The table lists the elastic constant C11 and longitudinal speed of sound of 6 crystals that contain strontium. All values were calculated with PW91 in SIESTA 5.4.2.

```
crystal,structure,C11 (GPa),longitudinal speed of sound (km/s)
SrI2,fluorite,51,2.82
SrBr2,fluorite,59,3.28
SrTi2PbO6,Fm-3m,319,7.07
Sr2NbSnO6,P4/mmm,254,6.11
SrCl2,fluorite,69,4.27
SrGa2,P6/mmm,103,4.15
```

- The highest elastic constant C11 belongs to SrTi2PbO6, at 319 GPa. The lowest elastic constant C11 belongs to SrI2, at 51 GPa.
- As a rule, the longitudinal speed of sound is higher where the elastic constant C11 is higher. The rule is not strict.
- An exception: SrGa2 has a higher elastic constant C11 than SrCl2 (103 GPa against 69 GPa). Its longitudinal speed of sound is lower all the same (4.15 km/s against 4.27 km/s).
- The elastic constant C11 decreases step by step in SrCl2 69 GPa, SrBr2 59 GPa, SrI2 51 GPa. Only one element changes, down the group.